# Maximum zone-centre phonon frequency without LO shift, mean nearest-neighbour distance and density in crystals that contain thallium from calculations

This table lists the maximum zone-centre phonon frequency without LO shift, mean nearest-neighbour distance and density of 18 crystals that contain thallium. The values were calculated with PBEsol in SIESTA 5.4.2.

| crystal | max. phonon at Γ, no LO shift (cm⁻¹) | mean nearest-neighbour distance (Å) | density (g/cm³) |
|---|---|---|---|
| Cs2TlFeF6 (Fm-3m) | 496 | 2.2772 | 5.56 |
| AlTlH4 (I4/mcm) | 1756 | 1.9133 | 5.65 |
| YTlS2 (R-3m) | 269 | 2.8435 | 5.89 |
| Cs2TlNiF6 (Fm-3m) | 436 | 2.2276 | 6.08 |
| TlCl (rock salt) | 94 | 3.1482 | 6.38 |
| TlSbPBr (R3m) | 282 | 2.8998 | 6.48 |
| SrTl (CsCl type) | 93 | 3.5027 | 7.33 |
| CaTlBi (half-Heusler) | 127 | 3.2143 | 7.36 |
| TlS (I4/mcm) | 292 | 2.7769 | 7.68 |
| MgScTlAg (F-43m) | 244 | 2.9739 | 7.82 |
| MgTiTlAg (F-43m) | 252 | 2.9106 | 8.41 |
| MgZrTlAg (F-43m) | 236 | 2.9817 | 8.70 |
| Tl3AsO3 (R3m) | 589 | 2.1755 | 8.76 |
| LiTl2Bi (Heusler) | 147 | 3.3053 | 9.33 |
| TlAuTe2 (I-4m2) | 144 | 2.9011 | 9.37 |
| NaTl3 (Cu3Au type) | 144 | 3.3813 | 9.66 |
| Tl4Bi3Sb (I4/mmm) | 84 | 3.3603 | 10.88 |
| Lu3TlC (Pm-3m) | 392 | 2.5529 | 11.74 |

- The table spans values of the mean nearest-neighbour distance from 1.9133 Å to 3.5027 Å. The top value is found for SrTl. The bottom value is found for AlTlH4.
- The maximum zone-centre phonon frequency without LO shift and the mean nearest-neighbour distance seem to move in opposite directions. There may be exceptions to this.
- One exception can be seen when MgZrTlAg is compared with TlAuTe2. MgZrTlAg has the higher maximum zone-centre phonon frequency without LO shift, 236 cm⁻¹ against 144 cm⁻¹. But its mean nearest-neighbour distance is larger, 2.9817 Å against 2.9011 Å.